### Screening results: mean nearest-neighbour distance and surface energy for films that contain barium

The table below lists the mean nearest-neighbour distance and surface energy of 12 films that contain barium, all calculated with rigid-ion Morse in LAMMPS 22 Jul 2025.

```json
[
  {"crystal": "BaSrZr2O6(100)", "crystal structure": "I-42m", "film": "11.8 Å", "mean nearest-neighbour distance (Å)": 2.1818, "surface energy (J/m²)": 2.0},
  {"crystal": "BaCaZr2O6(100)", "crystal structure": "Imm2", "film": "11.7 Å", "mean nearest-neighbour distance (Å)": 2.1600, "surface energy (J/m²)": 1.9},
  {"crystal": "BaZnO2(10-10)", "crystal structure": "P3_121", "film": "17.0 Å", "mean nearest-neighbour distance (Å)": 2.1190, "surface energy (J/m²)": 1.1},
  {"crystal": "Ba2Sn3O8(110)", "crystal structure": "C2/m", "film": "17.1 Å", "mean nearest-neighbour distance (Å)": 2.1109, "surface energy (J/m²)": 1.1},
  {"crystal": "BaSrTiO4(100)", "crystal structure": "I4mm", "film": "7.9 Å", "mean nearest-neighbour distance (Å)": 2.1458, "surface energy (J/m²)": 1.1},
  {"crystal": "Ba2ZnO3(001)", "crystal structure": "C2/c", "film": "18.7 Å", "mean nearest-neighbour distance (Å)": 2.1938, "surface energy (J/m²)": 0.9},
  {"crystal": "Ba2MnO3(001)", "crystal structure": "C2/c", "film": "6.3 Å", "mean nearest-neighbour distance (Å)": 2.2494, "surface energy (J/m²)": 0.9},
  {"crystal": "Ba2SnO4(001)", "crystal structure": "I4/mmm", "film": "19.8 Å", "mean nearest-neighbour distance (Å)": 2.2598, "surface energy (J/m²)": 0.6},
  {"crystal": "Ba2ZrO4(001)", "crystal structure": "I4/mmm", "film": "13.4 Å", "mean nearest-neighbour distance (Å)": 2.3009, "surface energy (J/m²)": 0.6},
  {"crystal": "BaO(001)", "crystal structure": "rock salt", "film": "11.2 Å", "mean nearest-neighbour distance (Å)": 2.7506, "surface energy (J/m²)": 0.6},
  {"crystal": "BaSr4O5(010)", "crystal structure": "Immm", "film": "10.4 Å", "mean nearest-neighbour distance (Å)": 2.5820, "surface energy (J/m²)": 0.6},
  {"crystal": "BaSrO2(110)", "crystal structure": "P4/mmm", "film": "10.7 Å", "mean nearest-neighbour distance (Å)": 2.6160, "surface energy (J/m²)": 0.5}
]
```

On the whole, the surface energy and the mean nearest-neighbour distance run against each other: where the surface energy is higher, the mean nearest-neighbour distance tends to be smaller. An exception to this trend shows up with BaSrZr2O6(100) and BaZnO2(10-10). Although BaSrZr2O6(100) has the higher surface energy of the two (2.0 J/m² against 1.1 J/m²), its mean nearest-neighbour distance is larger, at 2.1818 Å against 2.1190 Å. At the top of the range, the mean nearest-neighbour distance of BaO(001) is largest, at 2.7506 Å. At the bottom sits Ba2Sn3O8(110), with 2.1109 Å.